The table below collects the c-axis phonon-limited resistivity at 300 K and elastic constant C44 of 9 crystals of three elements, all of which were calculated at the PBEsol level with the unnamed code.

```
crystal           c-axis phonon-limited resistivity at 300 K (μΩ cm)  C44 (GPa)
Al2W5Mo (P-4m2)                                                21.25        123
In3NiAg (P3m1)                                                 14.44         38
NbAlC2 (P3m1)                                                  44.99        104
HfTaC2 (P-3m1)                                                 29.39        124
TaAl2W5 (P-4m2)                                                28.03        119
Ta2Nb4C3 (P-3m1)                                               25.40         73
Cu2AgPt (I-4m2)                                                 3.36         63
LaGa3Pt (I4mm)                                                 35.19         43
WSiGe (I4mm)                                                   11.13        177
```

The c-axis phonon-limited resistivity at 300 K spans the range from 3.36 μΩ cm for Cu2AgPt to 44.99 μΩ cm for NbAlC2. The c-axis phonon-limited resistivities at 300 K do not follow the elastic constants C44 in any recognisable way across these crystals. For the 3 crystals that contain carbon, the mean c-axis phonon-limited resistivity at 300 K comes to 33.26 μΩ cm, and for the remaining crystals to 18.90 μΩ cm.